The table below lists the work function and density of states near the Fermi level of 11 films with (10-10) faces, all calculated with r2SCAN+rVV10 in VASP. All geometries were taken from earlier relaxations with PBEsol.

\begin{tabular}{lrrrr}
\hline
crystal & crystal structure & film & work function (eV) & DOS within 0.2 eV of the Fermi level (states/eV per atom) \\
\hline
Y3Mg3Tl2Au(10-10) & – & 13 Å, Au at the surface & 3.152 & 0.42 \\
ZrTaNbP3(10-10) & – & 10 Å, Zr at the surface & 3.556 & 0.66 \\
ZrN(10-10) & – & 8 Å, Zr at the surface & 3.745 & 0.36 \\
Zr2HfN3(10-10) & P-3m1 & 8.3 Å & 3.821 & 0.46 \\
TaNb2C3(10-10) & P-3m1 & 5.4 Å & 4.075 & 0.32 \\
Ta2NbP3(10-10) & – & 10 Å, Ta at the surface & 4.225 & 0.39 \\
CoSn(10-10) & P6/mmm & 15.1 Å & 4.399 & 0.68 \\
TaNbMoP3(10-10) & – & 10 Å, Mo at the surface & 4.528 & 0.55 \\
WMoSi2(10-10) & P-3m1 & 8.1 Å & 4.709 & 0.62 \\
Ni(10-10) & hcp & 10.6 Å & 4.861 & 1.48 \\
Ge3C(10-10) & P6\_3mc & 15.6 Å & 4.906 & 0.18 \\
\hline
\end{tabular}

In this table there is no clear relation between the density of states near the Fermi level and the work function. Of the crystals listed, 3 contain zirconium. Their mean work function is 3.707 eV, against 4.357 eV for the others. The largest work function in the table belongs to Ge3C(10-10), at 4.906 eV, and the smallest to Y3Mg3Tl2Au(10-10), at 3.152 eV.